Collected below are 13 crystals that contain arsenic and their volume per atom and minimum direct gap, each value the result of a PBEsol calculation in Quantum ESPRESSO.

```
crystal	volume per atom (Å³)	minimum direct gap (eV)
GaAsO3 (R3m)	12.4	3.37
PbSbAsO6 (P312)	13.8	2.37
B3SbAs2 (P3m1)	15.0	1.54
Al3InAsP3 (Pmm2)	22.2	1.42
Al2Ga2AsP3 (P3m1)	20.9	1.31
Al2BAs2P (I-4m2)	18.8	0.96
B3BiAs2 (P3m1)	15.7	0.72
Al4GaInAs6 (P3m1)	23.7	0.61
Al5Sb2As2P (R3m)	24.7	0.56
FeAs2 (Pnnm)	14.8	0.48
Al5B2As7 (R3m)	20.3	0.36
AlGa2InAs4 (Amm2)	24.1	0.31
In3AsP2 (P3m1)	26.3	0.16
```

Looking at minimum direct gap alone, GaAsO3 leads with 3.37 eV, and In3AsP2 trails with 0.16 eV. By and large, the larger the minimum direct gap, the smaller the volume per atom.

Al3InAsP3 and FeAs2 go against this tendency. Al3InAsP3 has the larger minimum direct gap (1.42 eV against 0.48 eV), yet its volume per atom is larger than that of FeAs2: 22.2 Å³ compared with 14.8 Å³. Al4GaInAs6 and Al5B2As7 break the pattern too: Al4GaInAs6 has the larger minimum direct gap of the two (0.61 eV against 0.36 eV), yet its volume per atom of 23.7 Å³ is larger than the 20.3 Å³ of Al5B2As7.